Crystals of space group I4/mmm: mean nearest-neighbour distance, formation energy and density

This table contains calculated values of mean nearest-neighbour distance, formation energy and density for 13 crystals of space group I4/mmm. All calculations were done in SIESTA 5.4.2 using LDA.

| crystal | mean nearest-neighbour distance (Å) | formation energy (eV/atom) | density (g/cm³) |
|---|---|---|---|
| Ta3Pd2 | 2.71 | −0.3210 | 15.75 |
| CuPb2Cl2O2 | 2.39 | −1.2474 | 8.02 |
| V2In | 2.59 | 0.0149 | 7.88 |
| InSe | 2.67 | −0.5133 | 6.70 |
| Re2MoO9 | 1.86 | −2.2194 | 6.49 |
| GaSe | 2.51 | −0.4297 | 6.20 |
| Sr3Ru2Br2O5 | 2.31 | −2.1985 | 6.08 |
| Y2SeO2 | 2.40 | −3.4594 | 5.73 |
| Sr3Co2Br2O5 | 2.23 | −2.3434 | 5.66 |
| Ca2In2O5 | 2.19 | −2.0534 | 5.08 |
| Ca2NbO4 | 2.04 | −3.3283 | 4.34 |
| Cs2CuCl4 | 2.66 | −1.6934 | 4.10 |
| K2MgF4 | 2.12 | −3.5059 | 3.05 |

The mean nearest-neighbour distance is largest for Ta3Pd2 (2.71 Å) and smallest for Re2MoO9 (1.86 Å). For most crystals in the table, a higher formation energy corresponds to a larger mean nearest-neighbour distance. Ca2In2O5 has a higher formation energy than Y2SeO2 (−2.0534 eV/atom against −3.4594 eV/atom), but its mean nearest-neighbour distance is smaller (2.19 Å against 2.40 Å). Re2MoO9 and Sr3Ru2Br2O5 differ little in formation energy (−2.2194 eV/atom against −2.1985 eV/atom) but clearly in mean nearest-neighbour distance (1.86 Å against 2.31 Å).